**Calculated work function and density of states near the Fermi level of films with (001) faces**

The 19 films with (001) faces in the table below were treated with r2SCAN in VASP 6.6.1, and their calculated work function and density of states near the Fermi level are listed. The crystal structures used in these calculations had previously been relaxed with PBEsol.

```json
[
  {"crystal": "TaB(001)", "crystal structure": "–", "film": "8 Å, Ta at the surface", "work function (eV)": 3.6, "DOS within 0.2 eV of the Fermi level (states/eV per atom)": 0.2},
  {"crystal": "Zr3CN2(001)", "crystal structure": "I4/mmm", "film": "13.8 Å", "work function (eV)": 2.3, "DOS within 0.2 eV of the Fermi level (states/eV per atom)": 0.3},
  {"crystal": "PdSi(001)", "crystal structure": "P2_13", "film": "9.7 Å", "work function (eV)": 4.7, "DOS within 0.2 eV of the Fermi level (states/eV per atom)": 0.3},
  {"crystal": "ZrN(001)", "crystal structure": "rock salt", "film": "20.5 Å", "work function (eV)": 2.0, "DOS within 0.2 eV of the Fermi level (states/eV per atom)": 0.3},
  {"crystal": "NbWSi4(001)", "crystal structure": "I4_1/amd", "film": "12.0 Å", "work function (eV)": 4.3, "DOS within 0.2 eV of the Fermi level (states/eV per atom)": 0.4},
  {"crystal": "RuO2(001)", "crystal structure": "rutile", "film": "7.7 Å", "work function (eV)": 4.3, "DOS within 0.2 eV of the Fermi level (states/eV per atom)": 0.5},
  {"crystal": "ScSe(001)", "crystal structure": "rock salt", "film": "5.4 Å", "work function (eV)": 3.3, "DOS within 0.2 eV of the Fermi level (states/eV per atom)": 0.5},
  {"crystal": "TiN(001)", "crystal structure": "rock salt", "film": "4.2 Å", "work function (eV)": 2.5, "DOS within 0.2 eV of the Fermi level (states/eV per atom)": 0.5},
  {"crystal": "MoB(001)", "crystal structure": "Cmcm", "film": "9.2 Å", "work function (eV)": 4.3, "DOS within 0.2 eV of the Fermi level (states/eV per atom)": 0.6},
  {"crystal": "MnFeNi2(001)", "crystal structure": "–", "film": "8 Å, Mn at the surface", "work function (eV)": 3.9, "DOS within 0.2 eV of the Fermi level (states/eV per atom)": 0.6},
  {"crystal": "Fe2Co(001)", "crystal structure": "Fmmm", "film": "5.9 Å", "work function (eV)": 4.9, "DOS within 0.2 eV of the Fermi level (states/eV per atom)": 0.6},
  {"crystal": "PaC2(001)", "crystal structure": "–", "film": "9 Å, C at the surface", "work function (eV)": 4.4, "DOS within 0.2 eV of the Fermi level (states/eV per atom)": 0.7},
  {"crystal": "Ni3SeS2(001)", "crystal structure": "–", "film": "14 Å, Se at the surface", "work function (eV)": 4.7, "DOS within 0.2 eV of the Fermi level (states/eV per atom)": 0.7},
  {"crystal": "TiAlSi(001)", "crystal structure": "–", "film": "7 Å, Al at the surface", "work function (eV)": 4.5, "DOS within 0.2 eV of the Fermi level (states/eV per atom)": 0.8},
  {"crystal": "FeNi2Ru(001)", "crystal structure": "–", "film": "9 Å, Ru at the surface", "work function (eV)": 4.6, "DOS within 0.2 eV of the Fermi level (states/eV per atom)": 0.8},
  {"crystal": "AuO2(001)", "crystal structure": "–", "film": "7 Å, Au at the surface", "work function (eV)": 6.6, "DOS within 0.2 eV of the Fermi level (states/eV per atom)": 0.9},
  {"crystal": "Ir(001)", "crystal structure": "fcc", "film": "11.5 Å", "work function (eV)": 5.7, "DOS within 0.2 eV of the Fermi level (states/eV per atom)": 0.9},
  {"crystal": "Fe(001)", "crystal structure": "fcc", "film": "6.8 Å", "work function (eV)": 5.0, "DOS within 0.2 eV of the Fermi level (states/eV per atom)": 1.0},
  {"crystal": "RhRu2(001)", "crystal structure": "Cmcm", "film": "10.7 Å", "work function (eV)": 5.1, "DOS within 0.2 eV of the Fermi level (states/eV per atom)": 1.3}
]
```

The density of states near the Fermi level and the work function broadly increase together across the table. MnFeNi2(001) and PdSi(001) depart from this pattern: with 0.6 states/eV per atom against 0.3 states/eV per atom, MnFeNi2(001) has the higher density of states near the Fermi level, yet its work function of 3.9 eV is smaller than the 4.7 eV found for PdSi(001). The same holds for TiAlSi(001) relative to Fe2Co(001). Although the density of states near the Fermi level of TiAlSi(001) (0.8 states/eV per atom) is higher than that of Fe2Co(001) (0.6 states/eV per atom), the work function of TiAlSi(001) (4.5 eV) is smaller than that of Fe2Co(001) (4.9 eV). At 6.6 eV, the work function of AuO2(001) is the largest in the set. The smallest value, 2.0 eV, belongs to ZrN(001). The mean work function is 2.3 eV for the 3 crystals that contain nitrogen and 4.6 eV for those that do not.